**On the change in volume per atom and substitution energy of point defects in crystals that contain tellurium**

The following table holds calculated change in volume per atom and substitution energy for 10 point defects in crystals that contain tellurium. The calculations used PBEsol and were run in Quantum ESPRESSO.

```
crystal	crystal structure	defect	change in volume (%)	substitution energy (eV)
LaAlTe3	I-4m2	Ba-doped, cell of 25 atoms	2.41	0.9
NbAu3Te4	P-43m	Cd-doped, cell of 32 atoms	1.84	0.6
Hg2TeS	R3m	Sb-doped, cell of 28 atoms	1.49	0.6
CsAuTe	Pmma	Sb-doped, −2.4% biaxial strain in the (001) plane, cell of 24 atoms	0.37	1.4
KAlTe2	I4/mcm	Ge-doped, −2% biaxial strain in the (001) plane, cell of 32 atoms	0.34	1.5
ZrTe	NiAs type	Hf-doped, cell of 36 atoms	-0.16	0.5
Mg2ZnCdTe4	P3m1	Al-doped, cell of 32 atoms	-0.46	1.0
CdTe	I-4m2	Ag-doped, +0.75% biaxial strain in the (001) plane, cell of 32 atoms	-0.79	1.2
Cd4Te2SeS	R3m	Ag-doped, cell of 32 atoms	-0.86	1.3
Rb2Te	antifluorite	Se-doped, cell of 24 atoms	-2.09	-0.1
```

Between substitution energy and change in volume per atom, the values in the table reveal no clear connection. The defects carry no charge, and atoms removed or added are exchanged with the pure elements.